## Calculated outward shift of the neighbours, defect formation energy and maximum shift of a host atom of silicon vacancies

Calculations with PET-OMAD-S in UPET give the outward shift of the neighbours, defect formation energy and maximum shift of a host atom of 11 silicon vacancies, collected in the table.

```
crystal,crystal structure,defect,mean outward shift of neighbours (Å),defect formation energy (eV),max. shift of a host atom (Å)
Si,C2/m,"Si vacancy (site 3 of 4), cell of 31 atoms",-0.429,2.52,0.70
Si2Te,–,"Si vacancy (next to 4 Si), sheet, cell of 23 atoms",-0.423,2.11,1.21
Si5Ge7,R3,"Si vacancy (site 5 of 5), cell of 23 atoms",-0.341,2.52,0.56
Si5C,P3m1,"Si vacancy (site 1 of 5), cell of 23 atoms",-0.338,2.10,0.44
Si7Ge,I-42m,"Si vacancy (site 3 of 3), cell of 31 atoms",-0.326,3.25,0.35
Al8Si3C3,C2/m,"Si vacancy (8-fold site), cell of 27 atoms",-0.263,0.37,0.70
Si3Ge,Pm,"Si vacancy (site 1 of 9), cell of 23 atoms",-0.247,3.01,0.59
Si3Ge5,P3m1,"Si vacancy (site 3 of 3), cell of 31 atoms",-0.170,2.49,0.50
RuSi,P2_13,"Si vacancy, cell of 31 atoms",-0.040,3.18,0.10
WSi2,P6_222,"Si vacancy, cell of 26 atoms",-0.027,1.08,0.16
ZrTaSi2,R-3m,"Si vacancy, cell of 27 atoms",0.012,2.15,0.14
```

- The largest outward shift of the neighbours belongs to the Si vacancy in ZrTaSi2 (0.012 Å), the smallest to the Si vacancy in Si (-0.429 Å).
- A larger maximum shift of a host atom mostly goes with a smaller outward shift of the neighbours.
- The trend does not hold for the Si vacancy in Si3Ge and the Si vacancy in Si5C. Although the maximum shift of a host atom of the Si vacancy in Si3Ge is larger (0.59 Å versus 0.44 Å), its outward shift of the neighbours, -0.247 Å, is larger than that of the Si vacancy in Si5C, -0.338 Å.
- A further exception is the Si vacancy in Al8Si3C3: its maximum shift of a host atom is larger than that of the Si vacancy in Si5Ge7 (0.70 Å against 0.56 Å), yet its outward shift of the neighbours is larger (-0.263 Å against -0.341 Å).